Computed surface energy and electron affinity for films with (010) faces that contain selenium

Here are 8 films with (010) faces that contain selenium. We calculated their surface energy and electron affinity with PBEsol, using GPAW.

| crystal | crystal structure | film | surface energy (J/m²) | electron affinity (eV) |
|---|---|---|---|---|
| HfPt2TeSe5(010) | Cm | 7.5 Å | 0.871 | 5.22 |
| Sn2Sb2Te4Se(010) | Cm | 6.1 Å | 0.173 | 3.76 |
| Ag2Se(010) | Cmcm | 3.9 Å | 0.186 | 3.82 |
| RbBSe3(010) | P2_1/c | 6.1 Å | 0.125 | 1.99 |
| Pb3TeSe2(010) | P2_1/m | 4.4 Å | 0.269 | 3.47 |
| LiAsSe2(010) | Cc | 8.1 Å | 0.238 | 4.63 |
| OsSe2(010) | Pnnm | 6.0 Å | 1.359 | 4.96 |
| OsSbSe(010) | P2_1/c | 6.3 Å | 1.274 | 4.60 |

Now compare the electron affinity with the surface energy. A larger electron affinity mostly comes with a higher surface energy. Here's an exception. The electron affinity of Ag2Se(010), 3.82 eV, is larger than the 3.47 eV of Pb3TeSe2(010). Even so, the surface energy of Ag2Se(010) is lower: 0.186 J/m², where Pb3TeSe2(010) has 0.269 J/m². For the electron affinity, the two ends are HfPt2TeSe5(010) at 5.22 eV and RbBSe3(010) at 1.99 eV.